Density of states near the Fermi level and formation energy for crystals that contain hafnium

Each row holds one of 9 crystals that contain hafnium. The columns give the density of states near the Fermi level and formation energy, calculated with r2SCAN in the unnamed plane-wave code.

\begin{tabular}{lrrr}
\hline
crystal & structure & DOS within 0.2 eV of the Fermi level (states/eV per atom) & formation energy (eV/atom) \\
\hline
HfNbMo2N4 & P4/mmm & 0.6 & -0.83 \\
HfTiN2 & P4/nmm & 0.4 & -1.90 \\
ZrHf2C2N & P3m1 & 0.2 & -1.45 \\
HfVSiC & R3m & 0.5 & -0.54 \\
HfV2 & cubic Laves & 2.4 & 0.06 \\
HfRuPb2O6 & P4/mmm & 0.2 & -1.90 \\
HfTaCN & R3m & 0.3 & -1.26 \\
BaHfZn2 & P4/mmm & 0.5 & -0.07 \\
HfVSiC & P4/mmm & 0.6 & 0.13 \\
\hline
\end{tabular}

The formation energy and the density of states near the Fermi level tend to rise together. Where the formation energy is higher, the density of states near the Fermi level is mostly higher too. BaHfZn2 and HfNbMo2N4 go against this tendency. BaHfZn2 has the higher formation energy of the two (-0.07 eV/atom against -0.83 eV/atom). Yet its density of states near the Fermi level is lower (0.5 states/eV per atom against 0.6 states/eV per atom).